# Debye temperature, lattice parameter a and elastic constant C12 of crystals of space group P6_3mc

Below are the Debye temperature, lattice parameter a and elastic constant C12 for 13 crystals of space group P6_3mc. All values were calculated with SevenNet-0 using SevenNet 0.13.0.

\begin{tabular}{lrrr}
\hline
crystal & elastic Debye temperature (K) & a (Å) & C12 (GPa) \\
\hline
NbMnFe4 & 371.65 & 4.725 & 101 \\
MnFe4W & 379.15 & 4.647 & 141 \\
VMnFe4 & 412.54 & 4.643 & 109 \\
MgAuSn & 118.14 & 4.526 & 64 \\
CaInAsO & 259.61 & 4.059 & 33 \\
CaHgSO & 266.93 & 3.903 & 51 \\
CaAlAsO & 368.13 & 3.890 & 35 \\
ScNbInC & 321.49 & 3.261 & 95 \\
ZrSi2C3 & 584.85 & 3.238 & 125 \\
TaSiC2 & 434.80 & 3.223 & 138 \\
NbSiC2 & 537.53 & 3.217 & 136 \\
LiRuN & 220.23 & 3.182 & 69 \\
WSiC2 & 376.12 & 3.107 & 175 \\
\hline
\end{tabular}

In most cases, a crystal with a higher Debye temperature also has a higher elastic constant C12. Compare ZrSi2C3 with WSiC2. The Debye temperature of ZrSi2C3 is higher (584.85 K against 376.12 K), while its elastic constant C12 is lower (125 GPa against 175 GPa).